Computed Poisson's ratio, minimum optical phonon frequency and elastic constant C33 of crystals of space group P3m1

For this part of the report, 14 crystals of space group P3m1 were calculated with MACE-MPA-0 in MACE 0.3.16, and their Poisson's ratio, minimum optical phonon frequency and elastic constant C33 are given in the table.

| crystal | Poisson's ratio | min. optical phonon at Γ (cm⁻¹) | C33 (GPa) |
|---|---|---|---|
| HfTi3Al2C2 | 0.2407 | 72.20 | 229.5 |
| SrMgCuAs2 | 0.2769 | 80.39 | 86.0 |
| ZnBeTe2 | 0.2914 | 54.83 | 115.5 |
| AlGa2As3 | 0.2938 | 55.43 | 132.7 |
| CoNiPt | 0.3009 | 89.00 | 346.2 |
| TaCrMo2N4 | 0.3028 | 98.90 | 713.5 |
| AlB2Sb2As | 0.3080 | 66.42 | 151.1 |
| Si2Ge2SnC | 0.3168 | 58.28 | 142.9 |
| TiAlN2 | 0.3252 | 88.87 | 195.5 |
| Cd6TeSe4S | 0.3466 | 20.61 | 69.1 |
| Co5Ru2Si2Ge2 | 0.3724 | 60.72 | 232.8 |
| Al2CuRh2 | 0.3837 | 126.33 | 258.5 |
| SrHfCO | 0.3981 | 90.87 | 170.2 |
| CaHgSeO | 0.4431 | 54.95 | 69.4 |

Crystals with a higher minimum optical phonon frequency tended to have a higher elastic constant C33 as well. This did not hold for SrMgCuAs2 and Si2Ge2SnC. The minimum optical phonon frequency of SrMgCuAs2 was higher, 80.39 cm⁻¹ against 58.28 cm⁻¹, yet its elastic constant C33 was lower, 86.0 GPa against 142.9 GPa. At the top end, the minimum optical phonon frequency of Al2CuRh2 was 126.33 cm⁻¹. At the bottom end was Cd6TeSe4S, with a minimum optical phonon frequency of 20.61 cm⁻¹.